### Calculated volume per atom and density of crystals that contain aluminium

Below are 11 crystals that contain aluminium. Their volume per atom and density were calculated with PBE. The program was GPAW. The mean atomic mass comes from the formula alone. No calculation was needed for it.

```
crystal             volume per atom (Å³)  mean atomic mass (u)  density (g/cm³)
Ta2AlGa (Cmmm)                    16.776                 114.7             11.3
AlAg6Sb (Pmm2)                    18.549                  99.5              8.9
Al3NiAgIr (P4mm)                  14.215                  73.3              8.6
Al2CoRu (P4mm)                    12.707                  53.5              7.0
TaAl3 (I4/mmm)                    15.978                  65.5              6.8
ScAlGaInN4 (P2/m)                 10.654                  39.1              6.1
TiAlMo (P3m1)                     16.205                  56.9              5.8
TiNb3Al2C2 (P-3m1)                14.438                  50.6              5.8
Ti2AlCu (Pmmm)                    15.294                  46.6              5.1
ScAl2InN4 (I-42m)                 12.813                  33.7              4.4
Al2SbAs (Pca2_1)                  26.604                  62.7              3.9
```

As a rule, a higher mean atomic mass goes with a larger volume per atom in this table. An exception is Al3NiAgIr. Its mean atomic mass of 73.3 u is higher than the 56.9 u of TiAlMo. Its volume per atom of 14.215 Å³ is smaller than the 16.205 Å³ of TiAlMo. Compare Ta2AlGa with Al2SbAs. The mean atomic mass is 114.7 u for Ta2AlGa and 62.7 u for Al2SbAs. Ta2AlGa thus has the higher mean atomic mass. Its volume per atom is nevertheless smaller, with 16.776 Å³ versus 26.604 Å³. This is another exception. These calculations do not settle whether each crystal can be made. Several may exist only on paper.